**Table of ionisation energy, band gap and electron affinity for films that contain copper**

12 films that contain copper. Columns: ionisation energy, band gap and electron affinity. Values calculated with LDA, run in GPAW. Relaxation was done separately, with PBE.

```
crystal           crystal structure                     film  ionisation energy (eV)  band gap (eV)  electron affinity (eV)
CuAgBr2(11-20)                 P3m1                    4.2 Å                   5.000           1.29                     3.7
CuAgAs2S2(100)               Pmn2_1                    3.9 Å                   5.190           0.27                     4.9
CuCl(11-20)                wurtzite                    3.8 Å                   5.206           1.55                     3.7
Cu6Ag2SeO3(0001)                  –  12 Å, Se at the surface                   5.265           0.90                     4.4
CuSi2P3(11-20)                 P3m1                    3.8 Å                   5.336           0.82                     4.5
CuInS2(110)                   I-42d                    9.9 Å                   5.392           0.53                     4.9
GaCuSe2(110)                  I-42d                    8.0 Å                   5.413           0.94                     4.5
Cu2HgI4(101)                  I-42m                   16.7 Å                   5.502           0.77                     4.7
InCuSe2(110)                  I-42d                    4.1 Å                   5.558           1.11                     4.4
AlCuSe2(110)                  I-42d                   10.0 Å                   5.609           1.22                     4.4
Cu3AgO2(0001)                     –   12 Å, O at the surface                   5.746           0.79                     5.0
GaCuS2(110)                   I-42d                    3.8 Å                   5.855           2.07                     3.8
```

Where the band gap is larger, the electron affinity is mostly smaller. Cu3AgO2(0001) and CuAgAs2S2(100) go against the trend. Band gap: 0.79 eV and 0.27 eV. Electron affinity: 5.0 eV and 4.9 eV, so the electron affinity of Cu3AgO2(0001) is larger. The largest band gap belongs to GaCuS2(110) (2.07 eV) and the smallest to CuAgAs2S2(100) (0.27 eV).